## Computed surface energy, ionisation energy, mean nearest-neighbour distance and minimum direct gap for films that contain oxygen

Below are 9 films that contain oxygen. Their surface energy, ionisation energy, mean nearest-neighbour distance and minimum direct gap were calculated with PBEsol. The program was SIESTA 5.4.2.

```
crystal,crystal structure,film,surface energy (J/m²),ionisation energy (eV),mean nearest-neighbour distance (Å),minimum direct gap (eV)
Ba2TiO4(001),I4/mmm,6.7 Å,0.54,2.873,2.20,1.883
Nb2O5(010),Pmmn,19.5 Å,0.79,5.594,1.87,1.635
TaAgO3(11-20),R-3c,11.0 Å,1.05,5.793,1.99,1.976
LiAlO2(11-20),R-3m,8.4 Å,2.42,5.821,1.89,3.461
In2O3(0001),R-3c,9.8 Å,1.24,7.050,2.10,1.455
ZrO2(100),P4_2/mnm,9.8 Å,1.27,7.436,2.01,3.838
BiVO4(110),I4_1/amd,5.2 Å,0.53,7.598,1.81,3.101
TiSiO4(100),Cmmm,12.6 Å,0.92,7.618,1.79,1.184
GeO2(0001),P3_221,5.7 Å,1.75,7.975,1.73,1.883
```

As a rule, a higher ionisation energy goes with a smaller mean nearest-neighbour distance in this table. The tendency does not hold for In2O3(0001) and Nb2O5(010). The ionisation energy of In2O3(0001) is 7.050 eV, that of Nb2O5(010) is 5.594 eV. The mean nearest-neighbour distance of In2O3(0001) is 2.10 Å, that of Nb2O5(010) is 1.87 Å, so it is larger for In2O3(0001). The ionisation energy ranges from 2.873 eV for Ba2TiO4(001) to 7.975 eV for GeO2(0001).